The following table covers 10 crystals of space group Ccce and gives their lattice parameter a, lattice parameter b and formation energy as calculated with PBEsol in SIESTA.

```
crystal  a (Å)   b (Å)  formation energy (eV/atom)
PtSn4     6.45  11.471                      -0.283
PdSn4     6.46  11.500                      -0.277
PtSi4     5.56   9.796                      -0.230
CuSn4     6.32  11.837                       0.023
PdSb4     6.41  11.923                      -0.075
AuSb4     6.44  12.534                       0.126
In4Au     6.45  11.836                      -0.109
Ag4Au     5.48  13.001                       0.268
Mg4Pd     6.21  11.173                      -0.150
AuSn4     6.62  11.764                      -0.104
```

- A larger lattice parameter b usually goes with a higher formation energy in this set.
- The trend fails for PtSn4 against PtSi4: PtSn4 leads in lattice parameter b (11.471 Å against 9.796 Å), but its formation energy is lower (-0.283 eV/atom against -0.230 eV/atom).
- Mg4Pd and PdSn4 form another counterexample. PdSn4 carries the larger lattice parameter b of the two, 11.500 Å to 11.173 Å, yet PdSn4 ends up with a lower formation energy, -0.277 eV/atom versus -0.150 eV/atom.